This table holds calculated density and mean nearest-neighbour distance for 14 crystals that contain nickel. The calculations were done in SIESTA at the AM05 level. Mind that the mean atomic mass is not calculated here. It is fixed by the chemical formula.

```
crystal      structure  density (g/cm³)  mean atomic mass (u)  mean nearest-neighbour distance (Å)
Na2NiO2         Cmc2_1            3.819                    27                                 2.06
TiCoNiSi6         P3m1            4.441                    37                                 2.32
TiNiSi            Pnma            5.811                    45                                 2.38
BaSrNiMoO6       F-43m            6.342                    48                                 2.11
NiSi             P2_13            6.484                    43                                 2.34
AlNi2As         Pmc2_1            6.993                    55                                 2.35
NiTe2        CdI2 type            7.787                   105                                 2.58
Ni3Si       Cu3Au type            8.174                    51                                 2.45
Ni4Te3Se         P-6m2            8.369                    87                                 2.58
Ni4Te3Se         P-3m1            8.370                    87                                 2.58
Fe2Ni           I4/mmm            8.714                    57                                 2.44
NiCu3       Cu3Au type            9.473                    62                                 2.49
NiPt3Si4            Pm           11.126                    95                                 2.37
NiPt            P4/mmm           16.536                   127                                 2.60
```

No crystal in the table exceeds the mean nearest-neighbour distance of NiPt, which is 2.60 Å, and none falls below that of Na2NiO2, which is 2.06 Å. There is a tendency for the mean atomic mass to be higher when the mean nearest-neighbour distance is larger. The tendency does not hold for Ni3Si and NiPt3Si4. With 2.45 Å against 2.37 Å, Ni3Si has the larger mean nearest-neighbour distance, but with 51 u against 95 u, its mean atomic mass is lower. TiNiSi and NiPt3Si4 have nearly the same mean nearest-neighbour distance (2.38 Å and 2.37 Å) but clearly different mean atomic mass (45 u and 95 u).